## Calculated lattice parameters a of crystals of space group I4/mmm

We calculated the lattice parameters a for 7 crystals of space group I4/mmm and collected the results in the table below. The method was RPBE, and the program was Quantum ESPRESSO 7.5. Unlike the other columns, the mean atomic mass needed no calculation. We worked it out from the formula.

| crystal | a (Å) | mean atomic mass (u) |
|---|---|---|
| BaAl4 | 4.5984 | 49.1 |
| La2TeO2 | 4.1691 | 87.5 |
| Y2TeO2 | 3.9679 | 67.5 |
| ZrCo2Si2 | 3.7609 | 53.1 |
| Al2SeO2 | 3.4715 | 33.0 |
| WSi2 | 3.2359 | 80.0 |
| MoSi2 | 3.2239 | 50.7 |

We looked for a trend between the mean atomic mass and the lattice parameter a and did not find one in this table. Averaged over the 3 crystals that contain silicon, the lattice parameter a was 3.4069 Å. Averaged over the others, it was 4.0517 Å.